We calculated the defect formation energy and maximum gap near the Fermi level of 13 point defects in crystals that contain hydrogen with PBEsol in VASP, and the table summarizes the results.

<table>
<tr><th>crystal</th><th>crystal structure</th><th>defect</th><th>defect formation energy (eV)</th><th>max. gap near the Fermi level (eV)</th></tr>
<tr><td>CsKH2F4</td><td>I422</td><td>K-on-Cs antisite, −1.5% biaxial strain in the (001) plane, cell of 32 atoms</td><td>−0.202</td><td>6.53</td></tr>
<tr><td>CsP2H5O8</td><td>P-1</td><td>O vacancy (site 7 of 8), cell of 31 atoms</td><td>3.719</td><td>5.51</td></tr>
<tr><td>CsPH2O4</td><td>P2_1/m</td><td>O vacancy (site 1 of 3), cell of 31 atoms</td><td>3.609</td><td>5.38</td></tr>
<tr><td>Al2H2SO3</td><td>–</td><td>Al vacancy (4-fold site), sheet, cell of 31 atoms</td><td>6.484</td><td>2.56</td></tr>
<tr><td>Cs2HF</td><td>R-3m</td><td>H vacancy, cell of 27 atoms</td><td>0.933</td><td>2.45</td></tr>
<tr><td>KH</td><td>rock salt</td><td>H interstitial, cell of 33 atoms</td><td>1.679</td><td>2.32</td></tr>
<tr><td>AlHSe2</td><td>Pnma</td><td>Se vacancy (3-fold site), cell of 31 atoms</td><td>1.200</td><td>2.15</td></tr>
<tr><td>LiH</td><td>rock salt</td><td>H vacancy, cell of 53 atoms</td><td>0.575</td><td>1.71</td></tr>
<tr><td>KMgH3</td><td>cubic perovskite</td><td>H vacancy, cell of 39 atoms</td><td>1.380</td><td>1.54</td></tr>
<tr><td>NaH2N</td><td>Fddd</td><td>N interstitial, cell of 33 atoms</td><td>1.498</td><td>1.14</td></tr>
<tr><td>Li2PdH4</td><td>I4/mmm</td><td>Pd-on-Li antisite, cell of 28 atoms</td><td>1.895</td><td>0.80</td></tr>
<tr><td>Mg3CdH5F3</td><td>Amm2</td><td>H vacancy (site 2 of 2), cell of 23 atoms</td><td>1.118</td><td>0.75</td></tr>
<tr><td>Ca3SnH2</td><td>Cmcm</td><td>Ca vacancy (4-fold site), cell of 23 atoms</td><td>3.471</td><td>0.44</td></tr>
</table>

The maximum gap near the Fermi level is largest for the K-on-Cs antisite in CsKH2F4 (6.53 eV) and smallest for the Ca vacancy in Ca3SnH2 (0.44 eV). Knowing the maximum gap near the Fermi level of a crystal in this table tells you little about its defect formation energy.